Crystals of space group P2/m: Poisson's ratio and Debye temperature

The table lists the Poisson's ratio and Debye temperature of 10 crystals of space group P2/m, calculated with PET-MAD-S 1.6 in UPET 0.3.1.

\begin{tabular}{lrr}
\hline
crystal & Poisson's ratio & elastic Debye temperature (K) \\
\hline
Pb2SeS & 0.293 & 196 \\
ReW3 & 0.304 & 315 \\
ScNbMo2 & 0.319 & 365 \\
Zr3Hf3CN5 & 0.228 & 534 \\
ZrHfTiRuN4 & 0.284 & 555 \\
Y2ScInN4 & 0.238 & 581 \\
Ti2TaNbN4 & 0.293 & 586 \\
TaW2MoSi8 & 0.157 & 586 \\
NbW2MoSi8 & 0.160 & 623 \\
VW2MoSi8 & 0.164 & 645 \\
\hline
\end{tabular}

The highest Poisson's ratio belongs to ScNbMo2 with 0.319, the lowest Poisson's ratio to TaW2MoSi8 with 0.157. For most crystals, the higher the Poisson's ratio, the lower the Debye temperature.

The trend does not always hold. Ti2TaNbN4 has a higher Poisson's ratio than Zr3Hf3CN5 (0.293 against 0.228), yet its Debye temperature is higher: 586 K compared with 534 K. Going down the group in the series VW2MoSi8 0.164, NbW2MoSi8 0.160, TaW2MoSi8 0.157, the Poisson's ratio falls at each step. The mean Poisson's ratio is 0.160 among the 3 crystals that contain silicon and 0.280 among the others.